A computational survey of maximum atomic spin moments in crystals of space group C2/m

We report the maximum atomic spin moments of 10 crystals of space group C2/m, calculated at the LDA level with CP2K. Structural relaxation was carried out beforehand at the PBE level. The mean atomic mass listed in the table is obtained from the composition alone and not from the calculations.

| crystal | max. spin moment of an atom (μB) | mean atomic mass (u) |
|---|---|---|
| V6O13 | 1.1 | 27.0 |
| FeNi2B3 | 0.8 | 34.3 |
| MnFe2Co | 2.6 | 56.4 |
| FeCo | 2.8 | 57.4 |
| CrGa4 | 3.0 | 66.2 |
| Mn5CdSe6 | 4.6 | 71.7 |
| CaMnTe2 | 4.6 | 87.6 |
| Mn5CdTe6 | 4.3 | 96.1 |
| MnCdTe2 | 4.5 | 105.6 |
| MnPbTe2 | 4.6 | 129.3 |

The mean maximum atomic spin moment is 4.2 μB for the 6 crystals that contain manganese and 1.9 μB for all others. On the whole, the data show a positive tendency, with a higher mean atomic mass mostly found alongside a larger maximum atomic spin moment. Mn5CdSe6 and Mn5CdTe6 run counter to this tendency. The maximum atomic spin moment of Mn5CdSe6 (4.6 μB) exceeds that of Mn5CdTe6 (4.3 μB), whereas the mean atomic mass of Mn5CdSe6 (71.7 u) is lower than that of Mn5CdTe6 (96.1 u).